Maximum atomic spin moment, density of states near the Fermi level, distance to the site's neighbours and change in volume per atom of point defects in crystals that contain molybdenum

For 8 point defects in crystals that contain molybdenum I calculated the maximum atomic spin moment, density of states near the Fermi level, distance to the site's neighbours and change in volume per atom with PBE+D3(BJ), using VASP 6.6.1. The results are in the table.

| crystal | crystal structure | defect | max. spin moment of an atom (μB) | DOS within 0.4 eV of the Fermi level (states/eV per atom) | mean distance to neighbours (Å) | change in volume (%) |
|---|---|---|---|---|---|---|
| TiMoTe2S2 | P-6m2 | 11.1% Nb | 0.205 | 0.6 | 2.7502 | 0.28 |
| VMoS4 | P-6m2 | Cl-doped, cell of 24 atoms | 0.297 | 0.4 | 2.4525 | −1.39 |
| VMo3Te2S6 | P3m1 | P-doped, cell of 36 atoms | 0.774 | 0.3 | 2.4314 | −0.44 |
| VMoSeS3 | P3m1 | 8.33% P | 0.824 | 0.3 | 2.3602 | −0.55 |
| VMoSe4 | P-6m2 | Cr-doped, cell of 24 atoms | 0.832 | 0.3 | 2.4518 | −0.95 |
| VMoTe2S2 | P-6m2 | Al-doped, cell of 24 atoms | 0.867 | 0.6 | 2.4339 | 0.64 |
| VMoSe2S2 | P-6m2 | W-doped, +2.4% biaxial strain in the (0001) plane, cell of 24 atoms | 0.871 | 0.2 | 2.4286 | 0.14 |
| NbMoS4 | P-6m2 | Cr-doped, cell of 24 atoms | 0.997 | 0.3 | 2.3443 | −1.96 |

Crystals with a larger maximum atomic spin moment mostly had a smaller distance to the site's neighbours. This did not hold for Cr-doped VMoSe4 compared with P-doped VMo3Te2S6. With a larger maximum atomic spin moment of 0.832 μB against 0.774 μB, Cr-doped VMoSe4 still had a larger distance to the site's neighbours, 2.4518 Å against 2.4314 Å. The comparison of Al-doped VMoTe2S2 with VMoSeS3 with 8.33% P was one more case that did not follow the trend. The maximum atomic spin moment was larger for Al-doped VMoTe2S2, at 0.867 μB compared with 0.824 μB for VMoSeS3 with 8.33% P, yet the distance to the site's neighbours of Al-doped VMoTe2S2 was larger, at 2.4339 Å compared with 2.3602 Å. Cr-doped NbMoS4 had the largest maximum atomic spin moment in the table (0.997 μB), and TiMoTe2S2 with 11.1% Nb had the smallest maximum atomic spin moment (0.205 μB).